Bulk modulus, longitudinal speed of sound and transverse speed of sound of crystals that contain cadmium

This table holds calculated values of bulk modulus, longitudinal speed of sound and transverse speed of sound for 17 crystals that contain cadmium. The calculations used PBEsol and were run in VASP 6.6.1.

```
crystal         structure  bulk modulus (GPa)  longitudinal speed of sound (km/s)  transverse speed of sound (km/s)
Ta2Cd2O7            Fd-3m                 167                               5.855                             3.246
Mg4ZnCdO6              Pm                 161                               7.424                             4.213
ZnBe3Cd2Te3Se3       P31m                  57                               4.147                             2.220
Cd4TeS3              Pmm2                  55                               3.851                             1.773
Mg2Cd2HgTe5           R3m                  39                               3.228                             1.544
CdPb2SeS2           P-3m1                  65                               3.595                             1.816
MgZn2Cd3S6             C2                  66                               4.734                             2.254
CdHg3S4                Cm                  60                               3.438                             1.525
Cd2Si2Sb3As            C2                  55                               4.088                             2.190
RbKCd2F6            Fm-3m                  63                               4.583                             2.282
BeCd2Te3             P3m1                  45                               3.458                             1.740
ZnCd3S4             P-4m2                  65                               4.421                             2.069
MnCd2              P4/mmm                  62                               3.706                             1.990
CdSnSeS               R3m                  66                               4.037                             2.029
Cd6Te5Se               Cm                  43                               3.269                             1.565
Cd2TeSe                Cm                  46                               3.344                             1.557
BeCd3Te4            P-43m                  45                               3.460                             1.755
```

The table shows a tendency for the longitudinal speed of sound to rise along with the transverse speed of sound. Compare Cd6Te5Se and CdHg3S4: the transverse speed of sound is 1.565 km/s for Cd6Te5Se and 1.525 km/s for CdHg3S4, while the longitudinal speed of sound is 3.269 km/s and 3.438 km/s. Against the tendency, the longitudinal speed of sound of Cd6Te5Se is lower. No crystal in the table exceeds the longitudinal speed of sound of Mg4ZnCdO6, and none falls below that of Mg2Cd2HgTe5. The mean longitudinal speed of sound is 5.181 km/s for the 4 crystals that contain zinc and 3.839 km/s for the remaining ones.

Calculations of this kind do not show whether all of these crystals can be made. Some exist only on paper.